Calculated minimum direct gap and mean nearest-neighbour distance for sheets that contain gallium

The table lists minimum direct gap and mean nearest-neighbour distance for 9 sheets that contain gallium, calculated with PBE in SIESTA.

| crystal | minimum direct gap (eV) | mean nearest-neighbour distance (Å) |
|---|---|---|
| GaSBr | 1.601 | 2.49 |
| GaSe | 1.845 | 2.50 |
| GaTlSeS | 0.451 | 2.58 |
| GaInSeS | 1.369 | 2.55 |
| GaIn3S4 | 1.852 | 2.49 |
| GaS | 2.493 | 2.38 |
| GaIn3Te4 | 1.353 | 2.78 |
| Ga2TeSe | 1.332 | 2.55 |
| Ga2SeS | 2.013 | 2.45 |

Among these crystals, GaS has the largest minimum direct gap, 2.493 eV, and GaTlSeS has the smallest, 0.451 eV. In most pairs of crystals, the one with the larger minimum direct gap has the smaller mean nearest-neighbour distance. The tendency does not hold for GaSe and GaSBr. Although the minimum direct gap of GaSe is larger (1.845 eV compared with 1.601 eV), its mean nearest-neighbour distance of 2.50 Å is larger than the 2.49 Å of GaSBr.